## A table of ionisation energy and band gap for films that contain magnesium

For this table we took 14 films that contain magnesium and ran HSE06 calculations in VASP 6.6.1 to get their ionisation energy and band gap. We did not relax the structures in these runs. That had been done beforehand with PBEsol.

| crystal | crystal structure | film | ionisation energy (eV) | band gap (eV) |
|---|---|---|---|---|
| Mg3ZnO4(010) | C2/m | 6.0 Å | 5.81 | 3.00 |
| Mg3TeSeS(100) | Imm2 | 8.5 Å | 6.14 | 3.05 |
| MgGeO3(100) | C2/m | 18.5 Å | 9.21 | 4.62 |
| Mg2AsCl(11-20) | R3m | 10.9 Å | 4.92 | 1.44 |
| MgCdSeS(11-20) | R3m | 6.2 Å | 6.60 | 3.23 |
| KMg3Tl2Bi3(100) | – | 7 Å, Tl at the surface | 4.65 | 0.61 |
| Mg3BrF5(110) | – | 10 Å, Br at the surface | 5.64 | 2.37 |
| MgZnO2(11-20) | P3m1 | 6.5 Å | 6.95 | 3.89 |
| Mg3P2(0001) | P-3m1 | 13.0 Å | 4.26 | 2.43 |
| MgZn3O4(11-20) | P3m1 | 8.1 Å | 6.97 | 3.34 |
| MgO(10-10) | wurtzite | 17.2 Å | 6.54 | 4.40 |
| Mg5Zn5Te6S4(110) | – | 11 Å, S at the surface | 5.94 | 2.41 |
| Na2Mg2SbAs(110) | Pmma | 9.0 Å | 4.43 | 1.53 |
| Mg5ZnO6(010) | Cmmm | 19.0 Å | 5.49 | 3.95 |

For ionisation energy, the range ran from 4.26 eV for Mg3P2(0001) up to 9.21 eV for MgGeO3(100). We saw ionisation energy follow band gap in the main, so that a larger band gap usually went with a higher ionisation energy. Mg5ZnO6(010) and Mg3TeSeS(100) were among the cases that broke the trend. With 3.95 eV, Mg5ZnO6(010) had a band gap that was larger than the 3.05 eV of Mg3TeSeS(100), and still its ionisation energy of 5.49 eV was lower than the 6.14 eV of Mg3TeSeS(100). Among the 6 crystals that contain oxygen, the average ionisation energy was 6.83 eV, against 5.32 eV among all the others.